I used GPAW with PBEsol to calculate the distance to the site's neighbours, change in volume per atom and density of states near the Fermi level of 9 point defects in crystals that contain tin. The table collects the results.

```
crystal	crystal structure	defect	mean distance to neighbours (Å)	change in volume (%)	DOS within 0.4 eV of the Fermi level (states/eV per atom)
Si4Ge3Sn	P3m1	6.25% Al	2.4351	0.69	0.096
SiGe2Sn	R3m	Ga-doped, cell of 28 atoms	2.4397	-1.80	0.121
SiGeSn	P3m1	Al-doped, cell of 24 atoms	2.5443	0.09	0.134
Si5Ge2Sn	P3m1	Sb-doped, cell of 32 atoms	2.5979	1.58	0.177
Si2Ge3Sn	P3m1	16.7% Sb	2.6954	4.86	0.283
Ag3Sn	Pmmn	16.7% Zn	2.9367	-0.86	0.261
SrLiSn	P6_3/mmc	8.33% In	2.9638	0.31	0.251
Mg6SnAs	Amm2	16.7% Ag	3.0660	-6.38	0.330
SnTe2	Pa-3	Br-doped, cell of 24 atoms	3.1211	-1.47	0.292
```

In this table the largest distance to the site's neighbours belongs to Br-doped SnTe2, with 3.1211 Å, and the smallest distance to the site's neighbours to Si4Ge3Sn with 6.25% Al, with 2.4351 Å. As a rule, the density of states near the Fermi level and the distance to the site's neighbours rise together in this table, though not in every case. I note Si2Ge3Sn with 16.7% Sb and SrLiSn with 8.33% In as one departure from the rule. The density of states near the Fermi level of Si2Ge3Sn with 16.7% Sb (0.283 states/eV per atom) is higher than that of SrLiSn with 8.33% In (0.251 states/eV per atom), and still its distance to the site's neighbours, 2.6954 Å, is smaller than 2.9638 Å.